## Calculated effective hole mass, effective electron mass and band gap of crystals that contain sulfur

Here we have calculated the effective hole mass, effective electron mass and band gap for 10 crystals that contain sulfur, using PBE+D3 as the method and PySCF as the program, and collected the results in a table. It is important to know that the atomic positions and cell shapes came from an earlier relaxation with PBE+D3(BJ).

```
crystal   structure  hole mass (mₑ)  electron mass (mₑ)  band gap (eV)
SnS2      CdI2 type            0.63                 0.4            1.1
BiAsS2I2     Pmc2_1            0.61                 0.3            1.4
Bi3SbS6         R3m            0.33                 0.2            0.5
GaInS2           Pm            0.31                 0.2            1.0
Ga4SeS3        P3m1            0.35                 0.2            1.3
GaInS2        P-6m2            0.34                 0.2            1.0
In2SeS       P6_3mc            0.19                 0.1            0.5
In2SeS        P-3m1            0.17                 0.1            0.5
In4Se3S          Cm            0.15                 0.1            0.4
HgSnS3          R-3            0.42                 0.1            0.5
```

Reading down the column, we find that the effective hole mass is largest for SnS2, at 0.63 mₑ, and smallest for In4Se3S, at 0.15 mₑ. As a rule of thumb for this table, a larger effective hole mass mostly comes with a larger band gap, even if not every pair of crystals follows it. The comparison of HgSnS3 with GaInS2 (Pm) goes against the trend. Although HgSnS3 has the larger effective hole mass of the two, 0.42 mₑ rather than 0.31 mₑ, its band gap is smaller: 0.5 eV against 1.0 eV.